# Computed formation energies for crystals that contain lead

For 12 crystals that contain lead, the formation energies were calculated with RPA@r2SCAN using VASP, and the results are collected in the table below. Structural relaxation had been carried out beforehand with r2SCAN, and the resulting structures were used without further change. Whereas the other quantities were calculated, the mean atomic mass is fixed by the chemical formula.

| crystal | structure | formation energy (eV/atom) | mean atomic mass (u) |
|---|---|---|---|
| NbRhPb | half-Heusler | -0.23 | 134.34 |
| SrPb2 | CdI2 type | -0.41 | 167.34 |
| BaPb2 | CdI2 type | -0.54 | 183.91 |
| Sn2PbS3 | P-3m1 | -0.55 | 90.13 |
| CdPbSe2 | P4/mmm | -0.56 | 119.39 |
| PbSe | rock salt | -0.64 | 143.09 |
| CdPbS2 | P4/mmm | -0.65 | 95.93 |
| ZrPbN2 | R-3m | -0.67 | 81.61 |
| Zn2PbS3 | P-3m1 | -0.72 | 72.36 |
| SnPbO3 | cubic perovskite | -1.59 | 74.78 |
| ZrSnPb2O6 | P4/mmm | -2.12 | 72.03 |
| Sr3PbO4 | Pm-3m | -2.56 | 66.76 |

In most cases, a higher mean atomic mass is accompanied by a higher formation energy. BaPb2 departs from this tendency: its mean atomic mass is higher than that of NbRhPb (183.91 u against 134.34 u), yet its formation energy is lower (-0.54 eV/atom against -0.23 eV/atom).